Calculations with PBE in VASP give the mean nearest-neighbour distance and band gap shown here. The set holds 16 films that contain lutetium.

```
crystal,crystal structure,film,mean nearest-neighbour distance (Å),band gap (eV)
LuF3(11-20),P-3m1,3.9 Å,2.1296,7.5
Lu2Si2O7(110),C2/m,10.6 Å,1.7367,4.2
Lu2O3(0001),P-3m1,11.5 Å,2.2223,3.9
La2LuYO6(010),Cm,3.8 Å,2.1744,2.8
CsRbLu2Se4(010),C2/m,4.2 Å,2.9257,2.5
LuNbO4(001),P2_1,5.3 Å,2.0149,2.4
CsLuS2(11-20),R-3m,6.0 Å,2.8424,1.8
LuN(001),rock salt,7.1 Å,2.3054,0.4
Lu2BiAs(001),–,"12 Å, As at the surface",2.8997,0.0
LuBi(001),–,"12 Å, Bi at the surface",3.0737,0.0
LuRuS2(11-20),R-3m,5.8 Å,2.4456,0.0
LuAuGe(11-20),P6_3mc,6.7 Å,2.7615,0.0
LuY2Ni3Sb3(11-20),P3m1,6.7 Å,2.6460,0.0
LuInAu2(110),Heusler,4.9 Å,2.9248,0.0
LuAu(110),CsCl type,15.0 Å,3.0027,0.0
Li2LuMg(110),Heusler,12.5 Å,2.9782,0.0
```

Compare the two ends. LuBi(001) shows the largest mean nearest-neighbour distance, 3.0737 Å. Lu2Si2O7(110) shows the smallest mean nearest-neighbour distance, 1.7367 Å. Look at band gap and mean nearest-neighbour distance side by side. A larger band gap usually comes with a smaller mean nearest-neighbour distance. CsRbLu2Se4(010) goes against this. Its band gap is larger than that of LuRuS2(11-20), 2.5 eV against 0.0 eV. Yet its mean nearest-neighbour distance is larger: 2.9257 Å against 2.4456 Å. Lu2O3(0001) and LuNbO4(001) also break the pattern. Lu2O3(0001) has the larger band gap, 3.9 eV against 2.4 eV. Yet its mean nearest-neighbour distance is larger: 2.2223 Å against 2.0149 Å.